We take 18 crystals that contain tantalum and compare their Poisson's ratio and Debye temperature, calculated with PBE using the unnamed plane-wave code.

```
crystal            Poisson's ratio  elastic Debye temperature (K)
TaAl3 (I4/mmm)                0.19                            509
TaV2B6 (R-3m)                 0.19                            871
TaVN2 (Imm2)                  0.21                            712
TaN (NiAs type)               0.24                            565
TaNbN2 (P-6m2)                0.24                            627
TaNb3P4 (C2)                  0.25                            515
Ta3NbP4 (C2)                  0.25                            459
Ta5W2C7 (R-3m)                0.25                            544
TaNbP2O10 (P4mm)              0.25                            500
Ta4As3P (C2)                  0.26                            382
NaLiTaNbO6 (R3)               0.27                            452
TiTaN2 (I4_1/amd)             0.27                            604
TaW6Mo (R-3m)                 0.29                            371
TaMo3 (Fm-3m)                 0.31                            394
LuScTaNbO8 (P2)               0.33                            421
TaRuO4 (Cmmm)                 0.35                            448
ZrTa2 (Fmmm)                  0.37                            224
TaAgO3 (Cmcm)                 0.40                            181
```

Crystals with a higher Debye temperature tend to have a lower Poisson's ratio, though not in every case. TiTaN2 breaks this: its Debye temperature is higher than that of TaAl3, 604 K against 509 K, yet its Poisson's ratio is higher, 0.27 against 0.19. The mean Poisson's ratio is 0.32 for the 5 crystals that contain oxygen and 0.26 for all the others. Calculations of this kind cannot show whether each of these crystals can be made, and some of them exist only on paper.